Lattice parameter a, density of states near the Fermi level and formation energy for crystals of space group P-4m2 that contain nitrogen

The lattice parameter a, density of states near the Fermi level and formation energy of 8 crystals of space group P-4m2 that contain nitrogen were calculated with PBEsol in the unnamed plane-wave code and are listed below.

```
crystal      a (Å)  DOS within 0.2 eV of the Fermi level (states/eV per atom)  formation energy (eV/atom)
TiTlCuN2      3.59                                                      0.222                     -0.3296
TlCuSnN2      3.81                                                      0.252                      0.6650
Bi2I2NCl      4.89                                                      0.288                      0.2666
MnTlCuN2      3.50                                                      0.512                      0.3046
RbAlCuN2      3.64                                                      0.518                     -0.1746
TiAlN2        3.17                                                      0.551                     -1.2853
VAlN2         3.12                                                      0.662                     -0.9721
Cd2Co3Ni3N2   3.79                                                      0.853                     -0.0845
```

The lattice parameter a tends to be larger where the formation energy is higher. An exception: the formation energy of MnTlCuN2 is higher than that of RbAlCuN2 (0.3046 eV/atom against -0.1746 eV/atom), but its lattice parameter a is smaller (3.50 Å against 3.64 Å). The highest formation energy belongs to TlCuSnN2, at 0.6650 eV/atom. The lowest belongs to TiAlN2, at -1.2853 eV/atom.